Computed values of reflectance at 589 nm, extinction coefficient at 193 nm and extinction coefficient at 589 nm for crystals of four elements

For 10 crystals of four elements, the reflectance at 589 nm, extinction coefficient at 193 nm and extinction coefficient at 589 nm were calculated with r2SCAN, using VASP 6.6.1, and the results are collected in the following table. Before the values were computed, the structures were relaxed with PBEsol.

\begin{tabular}{lrrr}
\hline
crystal & reflectance at 589 nm (\%) & extinction coefficient at 193 nm & extinction coefficient at 589 nm \\
\hline
Lu2NbVO8 (C2) & 17 & 0.971 & 0.000 \\
Cu2HgSnSe4 (I-4) & 32 & 1.735 & 1.221 \\
ZrZnCu2Se4 (I-42m) & 38 & 1.505 & 0.786 \\
LaLu4Y3O12 (Pm) & 13 & 0.756 & 0.000 \\
LaLu2YO6 (Pmn2\_1) & 13 & 0.691 & 0.000 \\
KNa3H4S4 (P1) & 6 & 0.559 & 0.000 \\
K3NaH4S4 (P1) & 6 & 0.549 & 0.000 \\
Cu2HgSnS4 (I-4) & 27 & 1.527 & 0.899 \\
Cu2HgSnTe4 (I-4) & 37 & 2.118 & 1.450 \\
ZrZnAg2Se4 (I-42m) & 30 & 1.329 & 0.156 \\
\hline
\end{tabular}

A tendency can be seen in the table: where the extinction coefficient at 193 nm is higher, the extinction coefficient at 589 nm is usually higher too. Of the crystals listed, Cu2HgSnTe4 has the highest extinction coefficient at 193 nm (2.118), while K3NaH4S4 has the lowest extinction coefficient at 193 nm (0.549).